## Table of electron affinity, ionisation energy and band gap for films with (100) faces

The table lists the electron affinity, ionisation energy and band gap of 13 films with (100) faces, calculated with LDA in GPAW.

```
crystal           crystal structure                    film  electron affinity (eV)  ionisation energy (eV)  band gap (eV)
HfO2(100)                  P4_2/nmc                   7.0 Å                    2.39                    6.00            3.6
SrTiO3(100)                  I4/mcm                   5.4 Å                    2.58                    5.82            3.2
SiSn(100)                      Pmma        16.6 Å, H-capped                    3.96                    4.50            0.5
GaInSb2(100)                 Pmn2_1                   8.8 Å                    4.05                    4.99            0.9
Ga2InSb3(100)                 I-4m2                   8.7 Å                    4.23                    4.68            0.4
Ga2S3(100)                     Imm2                   7.3 Å                    4.32                    6.53            2.2
Li2Bi2Se3S(100)                Imm2                   8.4 Å                    4.37                    5.02            0.6
B3SbAs2(100)                   Imm2                   3.5 Å                    4.43                    5.39            1.0
GaTlSe2(100)                 I4/mcm                   3.9 Å                    4.80                    5.70            0.9
GaAlP2(100)                  Pmn2_1                   5.8 Å                    4.80                    5.88            1.1
ScIn3Te2Se2(100)                  –  8 Å, Se at the surface                    4.90                    5.72            0.8
Ag2HgSiTe4(100)               I-42m                   9.3 Å                    4.94                    5.35            0.4
ScIn3Te2S2(100)                   –   8 Å, S at the surface                    5.03                    5.89            0.9
```

As a rule, a higher ionisation energy goes with a larger band gap in this table. One exception: ScIn3Te2Se2(100) has a higher ionisation energy than GaInSb2(100) (5.72 eV against 4.99 eV), while its band gap is smaller (0.8 eV against 0.9 eV).

Another pair runs against the tendency: ScIn3Te2S2(100) has the higher ionisation energy (5.89 eV, against 5.82 eV for SrTiO3(100)) but the smaller band gap (0.9 eV, against 3.2 eV). The band gap of SrTiO3(100) is 3.2 eV, that of GaAlP2(100) 1.1 eV, although their ionisation energy is nearly the same (5.82 eV against 5.88 eV).